The table lists the longitudinal speed of sound and basal-plane thermal expansion coefficient at 300 K of 12 crystals of space group R3m that contain arsenic, calculated with PET-OMAD-S in UPET.

| crystal | longitudinal speed of sound (km/s) | basal-plane thermal expansion coefficient at 300 K (×10⁻⁶/K) |
|---|---|---|
| K4ZnAsP | 3.423 | 40.96 |
| K4CdAsP | 3.252 | 20.51 |
| GaBAs2 | 5.463 | 6.83 |
| B2SbAs | 6.222 | 6.20 |
| Ga3AlAs4 | 4.829 | 5.91 |
| GaAlAs2 | 5.052 | 5.59 |
| InBAsN | 5.728 | 5.49 |
| AlBAsN | 7.873 | 5.48 |
| Al2SbAs | 4.951 | 4.22 |
| In2SbAs | 3.626 | 3.91 |
| GaInAs2 | 4.199 | 2.89 |
| GaTlAsP | 3.934 | 2.20 |

The table reveals no consistent connection between basal-plane thermal expansion coefficient at 300 K and longitudinal speed of sound. A mean longitudinal speed of sound of 6.322 km/s is found for the 4 crystals that contain boron, against 4.158 km/s for the rest.